## Computed mean nearest-neighbour distance, minimum optical phonon frequency and lattice parameter c of crystals with the hcp structure

Calculated values (CHGNet 0.3.0, the chgnet package) of the mean nearest-neighbour distance, minimum optical phonon frequency and lattice parameter c are listed for 11 crystals with the hcp structure.

```
crystal  mean nearest-neighbour distance (Å)  min. optical phonon at Γ (cm⁻¹)  c (Å)
Tc                                    2.7177                           −33.98  4.399
Zr                                    3.2117                            41.40  5.251
Lu                                    3.4711                            42.10  5.650
Sr                                    4.2646                            43.64  6.964
Y                                     3.5951                            46.48  5.867
Pd                                    2.7857                            69.30  4.537
Ru                                    2.6698                            82.42  4.304
Mg                                    3.1644                            85.71  5.133
Cu                                    2.5467                           100.81  4.143
Co                                    2.4811                           100.95  4.039
Ni                                    2.4751                           157.02  4.047
```

The minimum optical phonon frequency is highest for Ni (157.02 cm⁻¹) and lowest for Tc (−33.98 cm⁻¹). Minimum optical phonon frequency and mean nearest-neighbour distance mostly run opposite: a higher minimum optical phonon frequency usually means a smaller mean nearest-neighbour distance. Y and Tc go against this. Y has the higher minimum optical phonon frequency (46.48 cm⁻¹ against −33.98 cm⁻¹), yet its mean nearest-neighbour distance is larger: 3.5951 Å against 2.7177 Å. Negative entries in the phonon table denote imaginary frequencies. Their presence shows that the structure is not stable in this form.